For 11 point defects in crystals that contain lanthanum, we calculated the defect formation energy and gap between filled and empty levels. The calculations used PBE and were carried out in Quantum ESPRESSO.

| crystal | crystal structure | defect | defect formation energy (eV) | gap between filled and empty levels (eV) |
|---|---|---|---|---|
| LaCl3 | P6_3/m | Cl vacancy, cell of 23 atoms | 0.41 | 0.16 |
| LaScAl2O6 | Imm2 | Sc-on-La antisite, cell of 40 atoms | 0.65 | 3.62 |
| LaAlSi | I4_1md | Al vacancy, cell of 29 atoms | 1.20 | 0.00 |
| LaAgO2 | P6_3/mmc | Ag vacancy, cell of 31 atoms | 1.74 | 0.00 |
| RbLaS2 | R-3m | Rb vacancy, −2% biaxial strain in the (0001) plane, cell of 27 atoms | 3.37 | 0.00 |
| La3AgGeS7 | P6_3 | Ag-on-S antisite (site 2 of 3), cell of 24 atoms | 3.78 | 0.00 |
| LaScNb2O8 | I-4 | Cu interstitial, cell of 25 atoms | 4.34 | 0.06 |
| BaLaGaO4 | I4mm | O vacancy (next to 1 Ga), cell of 34 atoms | 4.55 | 2.13 |
| La2CrAlO6 | R-3 | Cr vacancy, cell of 39 atoms | 4.98 | 0.00 |
| LaAlO3 | I4/mcm | Al-on-La antisite, cell of 40 atoms | 5.42 | 3.92 |
| La2I3Br3 | P-6 | La vacancy (next to 3 Br and 6 I), cell of 23 atoms | 8.51 | 0.11 |

Split the table in two. The 6 crystals that contain oxygen average 1.62 eV in gap between filled and empty levels, and the remaining ones average 0.05 eV. For this set of crystals, the gap between filled and empty levels does not track the defect formation energy. The defects carry no charge. Their energies refer to atoms exchanged with the pure elements.